Listed below are the maximum atomic spin moment and gap between filled and empty levels of 12 point defects in crystals that contain titanium, each computed at the HSE06 level with the unnamed code. These calculations were performed on structures previously relaxed with r2SCAN.

\begin{tabular}{lrrrr}
\hline
crystal & crystal structure & defect & max. spin moment of an atom (μB) & gap between filled and empty levels (eV) \\
\hline
TiO2 & Pnma & As-doped, cell of 24 atoms & 0.4 & 0.627 \\
Ti2InPt2Sb & I-42d & Ti-on-Pt antisite, cell of 24 atoms & 1.3 & 0.178 \\
Sr2Ti3O8 & C2/m & Sc-doped, cell of 26 atoms & 0.2 & 0.000 \\
PbTiO3 & P4mm & Re-doped, cell of 40 atoms & 1.6 & 1.077 \\
TiNiO3 & R-3 & Ga-doped, cell of 40 atoms & 1.7 & 0.216 \\
ZrHfTi2O8 & Cm & V-doped, cell of 36 atoms & 0.8 & 3.018 \\
Y2Ti2O7 & Fd-3m & Li interstitial, cell of 45 atoms & 0.2 & 0.985 \\
ZrTiPb2O6 & P4mm & In-doped, cell of 30 atoms & 0.2 & 1.436 \\
SrTiO3 & I4/mcm & As-doped, cell of 40 atoms & 0.4 & 0.000 \\
CaTiO3 & Pnma & V-doped, cell of 40 atoms & 0.8 & 2.538 \\
CaTiGeO5 & C2/c & Ta-doped, cell of 32 atoms & 0.5 & 0.872 \\
Ti4Bi2O11 & C2/m & Ge-doped, cell of 51 atoms & 0.2 & 2.167 \\
\hline
\end{tabular}

In this set of crystals, the gap between filled and empty levels varied without any apparent dependence on the maximum atomic spin moment.